# Table of calculated band gaps for crystals of space group Pm

The band gaps reported here for 7 crystals of space group Pm are calculated values. They were obtained with ABINIT, using LDA. Mean atomic masses were obtained from the chemical formulas rather than from the calculations.

| crystal | mean atomic mass (u) | band gap (eV) |
|---|---|---|
| Cu5AgSn2 | 83 | 0.0 |
| YAlGa2As4 | 69 | 0.4 |
| YAlGa2P4 | 47 | 0.8 |
| Al2GaInP4 | 45 | 1.2 |
| YAlGa2N4 | 39 | 1.7 |
| Ge2SiN4 | 33 | 3.1 |
| GaAlN2 | 31 | 3.2 |

The largest band gap in the table is found for GaAlN2, at 3.2 eV, and the smallest for Cu5AgSn2, at 0.0 eV. The order of the crystals by band gap is reversed without exception when they are ordered by mean atomic mass. The band gap decreases steadily in the series YAlGa2N4 1.7 eV, YAlGa2P4 0.8 eV, YAlGa2As4 0.4 eV, where a single element is replaced by successively heavier members of its group.